For 8 crystals that contain copper, the table gives the band gaps. The values come from calculations with HSEsol, carried out in VASP. The calculations start from structures relaxed with another method, HSE06. The formula alone fixes the mean atomic mass listed in the table.

| crystal | structure | band gap (eV) | mean atomic mass (u) |
|---|---|---|---|
| CdCuAgSiTe4 | I-4 | 1.1 | 102.8 |
| GaCuTe2 | I-42d | 1.2 | 97.1 |
| Al2CuAgTe4 | I-42m | 1.4 | 92.0 |
| AlCuTe2 | I-42d | 2.1 | 86.4 |
| Al2CuAuSe4 | I-4 | 1.7 | 78.8 |
| BaCu2O2 | I4_1/amd | 2.6 | 59.3 |
| Cu2SiS3 | Cmc2_1 | 2.5 | 41.9 |
| CuCSN | R3m | 3.4 | 30.4 |

As a rule, a larger band gap goes with a lower mean atomic mass, though the rule need not hold for every pair. Compare AlCuTe2 with Al2CuAuSe4. The band gap is 2.1 eV for AlCuTe2 and 1.7 eV for Al2CuAuSe4. The mean atomic mass, however, is 86.4 u for AlCuTe2 and 78.8 u for Al2CuAuSe4, so it is higher for AlCuTe2. The band gap ranges from 1.1 eV for CdCuAgSiTe4 to 3.4 eV for CuCSN. A mean band gap of 1.4 eV holds for the 4 crystals that contain tellurium. The rest have a mean of 2.5 eV.